For 9 crystals that contain indium I have put together the minimum direct gap and effective electron mass below. None of these numbers are measured. They come from PBE+D3(BJ) calculations run in CP2K. For the crystal structures, a relaxation with another method, PBEsol, was done first. Unlike the other columns, the mean atomic mass is simply worked out from the formula and is not a computed result.

```
crystal     structure  minimum direct gap (eV)  electron mass (mₑ)  mean atomic mass (u)
AlInO3           C2/m                     2.62               0.291                  38.0
InAsO4         P3_121                     2.50               0.383                  42.3
NaInO2           R-3m                     2.17               0.280                  42.5
Ga3InO6            Cm                     1.84               0.219                  42.0
Al3GaIn2N6         Cm                     1.63               0.205                  38.7
AlGaInP3         Imm2                     1.50               0.160                  50.7
GaIn3O6           R32                     1.46               0.165                  51.0
AlGaIn4P6          Cm                     1.03               0.093                  61.8
AlGaInN3         P3m1                     0.80               0.153                  42.3
```

- The effective electron mass and the minimum direct gap mostly move together in this table, with a larger effective electron mass usually meaning a larger minimum direct gap.
- The tendency does not hold for InAsO4 and AlInO3. Although InAsO4 has a larger effective electron mass (0.383 mₑ against 0.291 mₑ), its minimum direct gap (2.50 eV) is smaller than that of AlInO3 (2.62 eV).
- The effective electron mass is largest for InAsO4 (0.383 mₑ) and smallest for AlGaIn4P6 (0.093 mₑ).